### Crystals of space group C2/m: minimum direct gap, formation energy and effective electron mass

The table lists 8 crystals of space group C2/m with their minimum direct gap, formation energy and effective electron mass. All values were calculated with PBE in VASP 6.6.1.

\begin{tabular}{lrrr}
\hline
crystal & minimum direct gap (eV) & formation energy (eV/atom) & electron mass (mₑ) \\
\hline
NaSc2AuO4 & 2.78 & -2.501 & 0.7 \\
NaSc2CuO4 & 2.92 & -2.531 & 0.6 \\
Ca4TeCI2 & 1.02 & -1.044 & 0.5 \\
Sc4Al3InN8 & 1.48 & -1.280 & 0.5 \\
Sc2Ga2SiO8 & 3.03 & -2.640 & 0.5 \\
Li2Al3AgO6 & 2.79 & -2.347 & 0.5 \\
Sr2HfSnO6 & 3.91 & -2.825 & 0.4 \\
Sc3GaIn2N6 & 0.40 & -0.775 & 0.1 \\
\hline
\end{tabular}

The highest formation energy in the table belongs to Sc3GaIn2N6, at -0.775 eV/atom. The lowest belongs to Sr2HfSnO6, at -2.825 eV/atom. As a rule, a larger minimum direct gap comes with a lower formation energy. The trend is clear but not strict.

Li2Al3AgO6 and NaSc2AuO4 go against this tendency. Li2Al3AgO6 has the larger minimum direct gap of the two (2.79 eV against 2.78 eV). Yet its formation energy is higher (-2.347 eV/atom against -2.501 eV/atom). Split the table by whether the crystals contain oxygen. The 5 that do have a mean formation energy of -2.569 eV/atom. The others average -1.033 eV/atom.